Below are calculated product of resistivity and mean free path, density of states near the Fermi level and Fermi velocity for 8 crystals of two elements. Method: WC, program: SIESTA. The crystal structures were relaxed with PBEsol beforehand.

| crystal | structure | resistivity × mean free path (×10⁻¹⁶ Ω m²) | DOS within 0.2 eV of the Fermi level (states/eV per atom) | mean Fermi velocity (×10⁵ m/s) |
|---|---|---|---|---|
| Cu2Ru | Immm | 5.85 | 1.018 | 3.69 |
| Li2Pd | P6/mmm | 12.57 | 0.233 | 8.62 |
| CuRu | WC type | 4.60 | 1.222 | 3.72 |
| Cu2Ag | Immm | 7.57 | 0.268 | 10.91 |
| Li2Ag | P6/mmm | 10.09 | 0.335 | 8.00 |
| AlRu | WC type | 7.85 | 0.549 | 6.08 |
| Li2Pt | P6/mmm | 13.15 | 0.229 | 8.19 |
| Cu2Rh | Immm | 7.32 | 1.042 | 3.12 |

- Product of resistivity and mean free path and density of states near the Fermi level tend to move in opposite directions here. The crystals with a larger product of resistivity and mean free path mostly show a lower density of states near the Fermi level.
- Compare Li2Ag and Cu2Ag: Li2Ag has a product of resistivity and mean free path of 10.09 ×10⁻¹⁶ Ω m² and Cu2Ag one of 7.57 ×10⁻¹⁶ Ω m², so Li2Ag has the larger product of resistivity and mean free path. Its density of states near the Fermi level is higher, though: 0.335 states/eV per atom for Li2Ag, 0.268 states/eV per atom for Cu2Ag.
- Mean product of resistivity and mean free path: 11.94 ×10⁻¹⁶ Ω m² for the 3 crystals that contain lithium, 6.64 ×10⁻¹⁶ Ω m² for all others.